# Elemental crystals compared by shear modulus and Drude plasma energy

Here are 9 elemental crystals with their shear modulus and Drude plasma energy. The values come from PBEsol calculations run in Quantum ESPRESSO.

| crystal | shear modulus (GPa) | Drude plasma energy (eV) |
|---|---|---|
| Tc (fcc) | 160 | 10.7 |
| Rh (fcc) | 178 | 10.2 |
| Tl (bcc) | 8 | 8.8 |
| Os (hcp) | 283 | 8.6 |
| Tc (hcp) | 154 | 8.3 |
| Ni (fcc) | 110 | 7.4 |
| Zr (hcp) | 32 | 4.1 |
| Ba (bcc) | 6 | 3.0 |
| Sr (bcc) | 7 | 2.5 |

The shear modulus ranges from 6 GPa for Ba up to 283 GPa for Os. Going up in shear modulus, the Drude plasma energy mostly goes up as well: a higher shear modulus tends to come with a higher Drude plasma energy.

A case that breaks the pattern is Os. Its shear modulus is higher than that of Tc (fcc) (283 GPa vs. 160 GPa), and still its Drude plasma energy is lower, 8.6 eV against 10.7 eV for Tc (fcc). The same thing happens with Tc (hcp) and Tl. The shear modulus of Tc (hcp) is higher than that of Tl (154 GPa vs. 8 GPa), yet its Drude plasma energy is lower (8.3 eV vs. 8.8 eV). Averaged over the 3 crystals that have the bcc structure, the shear modulus is 7 GPa, compared with 153 GPa for the others.